Worked example: the work function, surface energy and mean nearest-neighbour distance of films with (100) faces

In this example we consider 11 films with (100) faces. For each of them the work function, surface energy and mean nearest-neighbour distance were calculated at the LDA level using SIESTA, and the results are collected in the following table.

| crystal | crystal structure | film | work function (eV) | surface energy (J/m²) | mean nearest-neighbour distance (Å) |
|---|---|---|---|---|---|
| NiPtSi2(100) | Pmn2_1 | 7.0 Å | 4.94 | 2.136 | 2.288 |
| NiAs2(100) | Pnnm | 4.7 Å | 4.90 | 1.870 | 2.239 |
| PdSi(100) | P4/nmm | 13.6 Å | 4.90 | 1.619 | 2.422 |
| NiPdSi2(100) | Pmn2_1 | 11.9 Å | 4.78 | 2.038 | 2.288 |
| OsSb2(100) | Pnnm | 6.0 Å | 4.65 | 2.251 | 2.550 |
| NbNi3(100) | Pmmn | 6.3 Å | 4.63 | 2.863 | 2.460 |
| CuAuSn(100) | I4/mmm | 4.1 Å | 4.40 | 1.369 | 2.583 |
| Nb2WMo2(100) | C2/m | 13.0 Å | 3.52 | 3.211 | 2.647 |
| BaNiAgP2(100) | I-4m2 | 6.2 Å | 3.18 | 0.921 | 2.438 |
| Ca4SbPO(100) | I4mm | 6.8 Å | 3.01 | 1.114 | 2.494 |
| Y3Au2(100) | P4/mbm | 4.0 Å | 2.88 | 1.624 | 2.834 |

The table suggests an inverse connection between work function and mean nearest-neighbour distance. Crystals with a larger work function usually show a smaller mean nearest-neighbour distance. The trend does not hold for OsSb2(100) and BaNiAgP2(100). Although the work function of OsSb2(100) is larger (4.65 eV compared with 3.18 eV), its mean nearest-neighbour distance of 2.550 Å is larger than the 2.438 Å of BaNiAgP2(100). Of the crystals in the table, Y3Au2(100) has the largest mean nearest-neighbour distance, 2.834 Å, and NiAs2(100) has the smallest, 2.239 Å.